**Mean nearest-neighbour distance and density of states near the Fermi level of crystals that contain titanium**

This table contains 7 crystals that contain titanium with their mean nearest-neighbour distance and density of states near the Fermi level, calculated with r2SCAN in VASP 6.6.1.

| crystal | structure | mean nearest-neighbour distance (Å) | DOS within 0.2 eV of the Fermi level (states/eV per atom) |
|---|---|---|---|
| TiSiN2 | R-3m | 1.9787 | 0.155 |
| Ti3TaSi3Ge | Pm | 2.5003 | 0.452 |
| TiNbW2C4 | Pmm2 | 2.1886 | 0.525 |
| TiPdGe | P4/nmm | 2.5903 | 0.745 |
| TiAlNi4 | F-43m | 2.4628 | 0.793 |
| TiRu5W4 | P4/mmm | 2.6896 | 0.796 |
| Ti2Nb3Mo3 | Pmm2 | 2.7312 | 1.179 |

The largest mean nearest-neighbour distance in the table is that of Ti2Nb3Mo3 (2.7312 Å), the smallest that of TiSiN2 (1.9787 Å). The data show a general tendency for mean nearest-neighbour distance to increase as density of states near the Fermi level increases. TiNbW2C4 and Ti3TaSi3Ge do not follow this tendency. The density of states near the Fermi level of TiNbW2C4 is higher (0.525 states/eV per atom vs. 0.452 states/eV per atom), yet its mean nearest-neighbour distance is smaller than that of Ti3TaSi3Ge (2.1886 Å vs. 2.5003 Å).